The following table contains the calculated estimated Vickers hardness, Poisson's ratio and transverse speed of sound for 10 crystals of space group Cm that contain nitrogen. All values were obtained with MACE-MPA-0 in MACE 0.3.16.

```
crystal    estimated Vickers hardness (GPa)  Poisson's ratio  transverse speed of sound (km/s)
AlGa5N6                               15.43             0.23                              4.30
Ga3InN4                               12.69             0.25                              3.67
AlGaB2N4                              19.71             0.26                              5.50
Al6PN5                                12.65             0.28                              5.29
GaIn2N3                                9.32             0.29                              3.08
B3AsPN                                14.57             0.29                              4.93
Al4PN3                                10.69             0.29                              4.93
AlGaPN                                 7.06             0.31                              3.50
GaIn5AsN5                              5.93             0.33                              2.48
In3AsPN                                3.75             0.34                              2.12
```

- The transverse speed of sound ranged from 2.12 km/s for In3AsPN to 5.50 km/s for AlGaB2N4.
- Crystals with a higher estimated Vickers hardness generally had a higher transverse speed of sound, although the trend was not strict.
- For AlGa5N6 and Al6PN5, the relation was reversed: AlGa5N6 had the higher estimated Vickers hardness (15.43 GPa, compared with 12.65 GPa), yet its transverse speed of sound (4.30 km/s) was lower than that of Al6PN5 (5.29 km/s).
- For the 4 crystals that contain indium, the transverse speed of sound averaged 2.84 km/s. The other crystals averaged 4.74 km/s.
- A similar estimated Vickers hardness did not imply a similar transverse speed of sound: Ga3InN4 (12.69 GPa) and Al6PN5 (12.65 GPa) had values of transverse speed of sound of 3.67 km/s and 5.29 km/s, respectively.